GPAW was used to calculate density and volume per atom at the PBE level for 8 crystals of three elements, and the table reports the values obtained. The column for mean atomic mass is derived from the composition alone.

| crystal | structure | mean atomic mass (u) | density (g/cm³) | volume per atom (Å³) |
|---|---|---|---|---|
| NiHgPb4 | I422 | 181 | 11.50 | 26.2 |
| ZrCuPb2 | P4/nmm | 142 | 10.67 | 22.1 |
| Na2ReSe4 | P-62m | 78 | 5.62 | 23.2 |
| TiRu2Si | P4/mmm | 70 | 8.54 | 13.5 |
| AlInCu | Amm2 | 68 | 6.44 | 17.7 |
| AlBiO3 | Pmm2 | 57 | 7.31 | 12.9 |
| BaSrAl8 | Cmmm | 44 | 3.17 | 23.1 |
| AlB2N3 | Imm2 | 15 | 3.40 | 7.4 |

On the whole, volume per atom follows mean atomic mass. Entries with a higher mean atomic mass mostly show a larger volume per atom. TiRu2Si and BaSrAl8 deviate from this tendency. TiRu2Si has the higher mean atomic mass of the two (70 u against 44 u), yet its volume per atom is smaller than that of BaSrAl8 (13.5 Å³ against 23.1 Å³).